# Crystals with the Heusler structure that contain arsenic and their calculated density, lattice parameter a, formation energy and band gap

The table below contains 6 crystals with the Heusler structure that contain arsenic, together with their density, lattice parameter a, formation energy and band gap as calculated in Quantum ESPRESSO 7.5 with PBEsol.

```
crystal	density (g/cm³)	a (Å)	formation energy (eV/atom)	band gap (eV)
NaLi2As	2.86	6.3802	-0.60	1.06
Ba2AuAs	7.49	7.8550	-0.93	0.47
Sr2AuAs	7.02	7.5062	-0.95	0.39
Ca2AuAs	6.42	7.1416	-0.96	0.15
Li2CuAs	4.88	5.9197	-0.32	0.00
Mg2AuAs	7.27	6.6416	-0.44	0.00
```

In most cases, the crystals with a larger lattice parameter a are those with a lower formation energy. One exception concerns Ba2AuAs and Ca2AuAs. The lattice parameter a is larger for Ba2AuAs (7.8550 Å) than for Ca2AuAs (7.1416 Å), while the formation energy of Ba2AuAs, at -0.93 eV/atom, is higher than that of Ca2AuAs, at -0.96 eV/atom. The formation energy ranges from -0.96 eV/atom for Ca2AuAs to -0.32 eV/atom for Li2CuAs.